## Table of mean nearest-neighbour distance, formation energy and density for crystals that contain silicon

The table lists the mean nearest-neighbour distance, formation energy and density of 14 crystals that contain silicon, calculated with r2SCAN in VASP 6.6.1. Mean atomic masses are given by the formula of each crystal and are not calculated results.

<table>
<tr><th>crystal</th><th>mean nearest-neighbour distance (Å)</th><th>formation energy (eV/atom)</th><th>mean atomic mass (u)</th><th>density (g/cm³)</th></tr>
<tr><td>SiGe3 (Cmcm)</td><td>2.402</td><td>0.008</td><td>61.49</td><td>4.6</td></tr>
<tr><td>Si6GeSn (P-42m)</td><td>2.406</td><td>0.082</td><td>44.98</td><td>3.4</td></tr>
<tr><td>ZrTi2NbSi4 (Pmm2)</td><td>2.616</td><td>−0.473</td><td>49.03</td><td>5.1</td></tr>
<tr><td>Si5C7 (Cm)</td><td>1.730</td><td>0.387</td><td>18.71</td><td>3.2</td></tr>
<tr><td>Li2SiTe3 (Imm2)</td><td>2.574</td><td>−0.627</td><td>70.79</td><td>4.0</td></tr>
<tr><td>Hf3Si3As8 (C2)</td><td>2.448</td><td>−0.328</td><td>87.08</td><td>6.5</td></tr>
<tr><td>Ca3SiS (P3m1)</td><td>2.892</td><td>−0.939</td><td>36.08</td><td>2.1</td></tr>
<tr><td>Hf2Ti5IrSi8 (Pm)</td><td>2.497</td><td>−0.714</td><td>63.33</td><td>7.0</td></tr>
<tr><td>PtMoSi (half-Heusler)</td><td>2.552</td><td>0.048</td><td>106.37</td><td>10.4</td></tr>
<tr><td>Zr2Ti2Si5Ge3 (C2)</td><td>2.619</td><td>−0.458</td><td>53.04</td><td>5.5</td></tr>
<tr><td>HfW2Si6 (C222)</td><td>2.549</td><td>−0.297</td><td>79.41</td><td>9.3</td></tr>
<tr><td>W3Si (P4_2/nbc)</td><td>2.522</td><td>−0.044</td><td>144.90</td><td>16.1</td></tr>
<tr><td>NbSi3Ge2C2 (Amm2)</td><td>2.043</td><td>0.275</td><td>43.31</td><td>4.6</td></tr>
<tr><td>HfTi3Si4 (Pmn2_1)</td><td>2.497</td><td>−0.800</td><td>54.30</td><td>5.9</td></tr>
</table>

The formation energy and the mean nearest-neighbour distance mostly move in opposite directions: crystals with a higher formation energy usually show a smaller mean nearest-neighbour distance. PtMoSi and Hf3Si3As8 go against this tendency: PtMoSi has the higher formation energy of the two (0.048 eV/atom against −0.328 eV/atom), yet its mean nearest-neighbour distance, 2.552 Å, is larger than that of Hf3Si3As8, 2.448 Å. With 2.892 Å, Ca3SiS has the largest mean nearest-neighbour distance of all, while the mean nearest-neighbour distance of Si5C7, 1.730 Å, is the smallest in the table.